The band gap, mean nearest-neighbour distance, formation energy and transverse speed of sound were calculated for 14 crystals that contain lithium. The method is LDA. The program is GPAW.

```json
[
  {"crystal": "LiIn2AgTe4", "structure": "I-4", "band gap (eV)": 0.82, "mean nearest-neighbour distance (Å)": 2.702, "formation energy (eV/atom)": -0.40, "transverse speed of sound (km/s)": 1.533},
  {"crystal": "Li2AlGaTe4", "structure": "I-4", "band gap (eV)": 1.63, "mean nearest-neighbour distance (Å)": 2.622, "formation energy (eV/atom)": -0.64, "transverse speed of sound (km/s)": 1.709},
  {"crystal": "CaLiBi", "structure": "half-Heusler", "band gap (eV)": 1.44, "mean nearest-neighbour distance (Å)": 3.057, "formation energy (eV/atom)": -0.77, "transverse speed of sound (km/s)": 1.734},
  {"crystal": "CsLiSe", "structure": "P4/nmm", "band gap (eV)": 2.15, "mean nearest-neighbour distance (Å)": 2.913, "formation energy (eV/atom)": -1.27, "transverse speed of sound (km/s)": 1.784},
  {"crystal": "K2Li2TeS", "structure": "Imma", "band gap (eV)": 2.69, "mean nearest-neighbour distance (Å)": 2.781, "formation energy (eV/atom)": -1.21, "transverse speed of sound (km/s)": 2.276},
  {"crystal": "Li9BiSb2", "structure": "Immm", "band gap (eV)": 0.64, "mean nearest-neighbour distance (Å)": 2.777, "formation energy (eV/atom)": -0.66, "transverse speed of sound (km/s)": 2.578},
  {"crystal": "CaLi2", "structure": "cubic Laves", "band gap (eV)": 0.00, "mean nearest-neighbour distance (Å)": 3.186, "formation energy (eV/atom)": -0.01, "transverse speed of sound (km/s)": 2.597},
  {"crystal": "CaLiAs", "structure": "P-6m2", "band gap (eV)": 0.19, "mean nearest-neighbour distance (Å)": 2.657, "formation energy (eV/atom)": -0.96, "transverse speed of sound (km/s)": 3.069},
  {"crystal": "Li5Mg3", "structure": "Cmmm", "band gap (eV)": 0.00, "mean nearest-neighbour distance (Å)": 2.890, "formation energy (eV/atom)": -0.06, "transverse speed of sound (km/s)": 3.200},
  {"crystal": "LiAlGe", "structure": "half-Heusler", "band gap (eV)": 0.00, "mean nearest-neighbour distance (Å)": 2.560, "formation energy (eV/atom)": -0.33, "transverse speed of sound (km/s)": 3.983},
  {"crystal": "LiAlS2", "structure": "R-3m", "band gap (eV)": 2.39, "mean nearest-neighbour distance (Å)": 2.441, "formation energy (eV/atom)": -1.39, "transverse speed of sound (km/s)": 4.412},
  {"crystal": "LiAlSi", "structure": "half-Heusler", "band gap (eV)": 0.00, "mean nearest-neighbour distance (Å)": 2.536, "formation energy (eV/atom)": -0.24, "transverse speed of sound (km/s)": 5.259},
  {"crystal": "Li2HF", "structure": "C2/m", "band gap (eV)": 4.79, "mean nearest-neighbour distance (Å)": 1.970, "formation energy (eV/atom)": -1.81, "transverse speed of sound (km/s)": 5.298},
  {"crystal": "Li6H5F", "structure": "C2/m", "band gap (eV)": 3.58, "mean nearest-neighbour distance (Å)": 1.970, "formation energy (eV/atom)": -0.95, "transverse speed of sound (km/s)": 6.328}
]
```

The transverse speed of sound is highest for Li6H5F (6.328 km/s) and lowest for LiIn2AgTe4 (1.533 km/s). The transverse speed of sound and the mean nearest-neighbour distance tend to move in opposite directions. A higher transverse speed of sound mostly goes with a smaller mean nearest-neighbour distance.

The tendency does not hold for CaLi2 and LiIn2AgTe4. The transverse speed of sound of CaLi2 is higher (2.597 km/s, against 1.533 km/s for LiIn2AgTe4). Its mean nearest-neighbour distance is larger (3.186 Å, against 2.702 Å). A further exception is Li5Mg3 compared with Li2AlGaTe4. The transverse speed of sound of Li5Mg3 is higher, 3.200 km/s compared with 1.709 km/s. Yet its mean nearest-neighbour distance, 2.890 Å, is larger than the 2.622 Å of Li2AlGaTe4. Compare LiAlSi (transverse speed of sound 5.259 km/s) with Li2HF (transverse speed of sound 5.298 km/s). The transverse speed of sound is nearly the same. The mean nearest-neighbour distance is not: 2.536 Å against 1.970 Å.

Band gaps from LDA are usually smaller than measured ones. Whether all of these crystals can be made is not settled by these calculations. Some are only on paper.